This table collects mean nearest-neighbour distance and density of states near the Fermi level for 17 crystals that contain silicon, each calculated with PBE+rVV10L in VASP 6.6.1.

| crystal | mean nearest-neighbour distance (Å) | DOS within 0.2 eV of the Fermi level (states/eV per atom) |
|---|---|---|
| CoSi2 (fluorite) | 2.32 | 0.35 |
| Ni3PdSi2Ge2 (Pm) | 2.35 | 0.29 |
| V3Si (Pm-3n) | 2.41 | 1.51 |
| TiSi (Pnma) | 2.48 | 0.31 |
| VMoSi (half-Heusler) | 2.54 | 0.74 |
| RuSi (CsCl type) | 2.54 | 0.15 |
| Pd4SiGe3 (I4mm) | 2.56 | 0.25 |
| LaRu3Si2 (P6/mmm) | 2.57 | 0.94 |
| NbSi2 (P6_422) | 2.59 | 0.39 |
| LaIr3Si2 (P6/mmm) | 2.59 | 0.32 |
| WSi2 (I4/mmm) | 2.61 | 0.09 |
| Ta3Si (Pm-3n) | 2.63 | 1.07 |
| TaW2Si6 (Fmmm) | 2.63 | 0.26 |
| Zr2SiGe (Pmn2_1) | 2.66 | 0.24 |
| Zr2SiAs (Pmn2_1) | 2.69 | 0.46 |
| CaAlSi (P-6m2) | 2.70 | 0.35 |
| CaLi4CdSi2 (R-3m) | 2.70 | 0.20 |

Mean nearest-neighbour distance does not follow density of states near the Fermi level in any clear way here. Density of states near the Fermi level ranges from 0.09 states/eV per atom for WSi2 up to 1.51 states/eV per atom for V3Si.